Phosphorus-doped crystals that contain oxygen: maximum gap near the Fermi level and maximum atomic spin moment

We calculated the maximum gap near the Fermi level and maximum atomic spin moment of 19 phosphorus-doped crystals that contain oxygen. The method was PBE, and the program was the unnamed code.

| crystal | crystal structure | defect | max. gap near the Fermi level (eV) | max. spin moment of an atom (μB) |
|---|---|---|---|---|
| PbTiO3 | Cmm2 | P-doped, −2.4% biaxial strain in the (110) plane, cell of 40 atoms | 0.4 | 0.3 |
| ZnCr2O4 | I4_1/amd | P-doped, cell of 28 atoms | 0.6 | 2.4 |
| InHO2 | Pmn2_1 | P-doped, cell of 32 atoms | 0.6 | 0.2 |
| MgZnO2 | P3m1 | P-doped, cell of 36 atoms | 0.7 | 0.3 |
| ZrHfTi2O8 | Pmm2 | P-doped, cell of 24 atoms | 0.8 | 0.5 |
| Na2LiRh3O6 | C2/m | P-doped, cell of 36 atoms | 0.8 | 0.1 |
| TaNbO5 | P2_1/m | P-doped, cell of 28 atoms | 0.8 | 0.4 |
| SrAg4PbO4 | C2 | P-doped, cell of 30 atoms | 0.8 | 0.2 |
| TiO2 | P3_121 | P-doped, cell of 27 atoms | 0.8 | 0.4 |
| ScInSiGeO7 | P1 | P-doped, cell of 33 atoms | 0.9 | 0.3 |
| SnSiO4 | C222_1 | P-doped, cell of 24 atoms | 1.3 | 0.4 |
| ZrHfSi2O8 | I-4 | P-doped, cell of 24 atoms | 1.3 | 0.3 |
| SiO2 | rutile | P-doped, +1% biaxial strain in the (001) plane, cell of 24 atoms | 1.4 | 0.3 |
| SrWO4 | I4_1/a | P-doped, cell of 24 atoms | 1.7 | 0.3 |
| LaGd3O6 | Pm | P-doped, cell of 30 atoms | 1.8 | 6.8 |
| Ba2LaSbO6 | R-3 | P-doped, cell of 40 atoms | 2.0 | 0.3 |
| BaSr2MgGe2O8 | P-3m1 | P-doped, cell of 28 atoms | 2.3 | 0.3 |
| HfSiO4 | I4_1/amd | P-doped, cell of 36 atoms | 2.3 | 0.3 |
| La2O3 | P-3m1 | P-doped, cell of 30 atoms | 2.4 | 0.4 |

No clear trend links the maximum gap near the Fermi level to the maximum atomic spin moment here. 3 crystals in the table contain lanthanum. Their mean maximum gap near the Fermi level is 2.1 eV. The remaining crystals average 1.1 eV. Of all crystals listed, P-doped La2O3 has the largest maximum gap near the Fermi level (2.4 eV). P-doped PbTiO3 has the smallest maximum gap near the Fermi level (0.4 eV).